The table below lists the calculated density and volume per atom of 9 crystals that contain gold, obtained with LDA in ABINIT 10.8.3. Unlike the other columns, the mean atomic mass comes from the formula alone rather than from the calculations.

```
crystal           density (g/cm³)  mean atomic mass (u)  volume per atom (Å³)
AgAu (WC type)               15.5                   152                 16.34
AgAu (R-3m)                  15.5                   152                 16.30
AlAu2 (I4/mmm)               14.8                   140                 15.73
ZnAu (CsCl type)             14.7                   131                 14.80
CuAu (P4/mmm)                15.8                   130                 13.73
CuAu (R-3m)                  15.4                   130                 14.07
TiAu (WC type)               12.7                   122                 16.02
TiAu (Pmma)                  12.9                   122                 15.76
AlAu (CsCl type)             11.9                   112                 15.65
```

There is a general trend for the mean atomic mass to be higher where the density is higher. CuAu (P4/mmm) does not fit this tendency: its density is higher than that of AlAu2 (15.8 g/cm³ against 14.8 g/cm³), yet its mean atomic mass is lower (130 u against 140 u). Comparing AlAu2 with CuAu (P4/mmm), the first has the heavier atoms and yet the lower density. This is entirely down to the larger volume per atom, 15.73 Å³ against 13.73 Å³, since density is mean atomic mass over volume per atom. At one end of the range sits CuAu (P4/mmm), with a density of 15.8 g/cm³. At the other end is AlAu, with 11.9 g/cm³.